Formation energy, volume per atom and band gap for crystals of two elements

This page collects calculated formation energy, volume per atom and band gap for 9 crystals of two elements. The calculations used rVV10 as implemented in the unnamed plane-wave code. The column for mean atomic mass is taken from the formula of each crystal rather than calculated.

```
crystal         formation energy (eV/atom)  volume per atom (Å³)  mean atomic mass (u)  band gap (eV)
GeTe (Pnma)                          −0.11                 29.13                   100          0.638
GeTe (R3m)                           −0.13                 29.36                   100          0.638
GeTe (R-3m)                          −0.10                 30.04                   100          0.000
SnSe2 (I4/mcm)                       −0.25                 27.01                    92          0.000
Te2C (R-3c)                           1.09                 33.37                    89          0.754
WS2 (R3m)                            −0.90                 18.57                    83          0.965
Se2C (R-3c)                           0.67                 28.35                    57          1.823
NbF4 (I4/mmm)                        −3.06                 13.41                    34          0.000
CO2 (R-3c)                           −1.44                 13.96                    15          6.291
```

- Of all entries, Te2C reaches the largest volume per atom with 33.37 Å³, while NbF4 stays at 13.41 Å³, the smallest value listed.
- There is a general tendency for the formation energy to be higher in crystals where the volume per atom is larger.
- The tendency does not hold for GeTe (R3m) and Se2C. With a volume per atom of 29.36 Å³ against 28.35 Å³, GeTe (R3m) still has a formation energy of −0.13 eV/atom, which is lower than the 0.67 eV/atom of Se2C.
- Averaged over the 4 crystals that contain tellurium, the volume per atom is 30.47 Å³. For the rest it is 20.26 Å³.